### Computed elastic constant C33 and transverse speed of sound of crystals that contain phosphorus

We calculated elastic constant C33 and transverse speed of sound for 10 crystals that contain phosphorus. The method was MACE-MPA-0 and the program was MACE 0.3.16. The results are collected in the table below. It is worth remembering that some of these crystals exist only on paper. Calculations of this kind cannot show whether all of them can be made.

| crystal | structure | C33 (GPa) | transverse speed of sound (km/s) |
|---|---|---|---|
| TaNbP2 | P-6m2 | 397.48 | 3.49 |
| AlPSe4 | I-4 | 28.40 | 1.71 |
| AlIn5As2P4 | P3m1 | 118.22 | 2.44 |
| PbSbPO6 | P312 | 131.83 | 2.86 |
| Sr2Au2AsP | P-6m2 | 74.93 | 2.04 |
| AlGa3SbP3 | P3m1 | 153.44 | 2.91 |
| GaTlP2 | R3m | 131.30 | 2.05 |
| Ga5As4P | R3m | 132.81 | 2.73 |
| Al3As2P | P3m1 | 155.62 | 3.39 |
| Ta2P3 | P-6m2 | 363.47 | 2.74 |

On the whole, a higher elastic constant C33 goes with a higher transverse speed of sound in this table. A few crystals may not follow this. Ta2P3 and AlGa3SbP3 go against this tendency. Ta2P3 has the higher elastic constant C33 of the two (363.47 GPa and 153.44 GPa), but its transverse speed of sound of 2.74 km/s is lower than that of AlGa3SbP3, which is 2.91 km/s.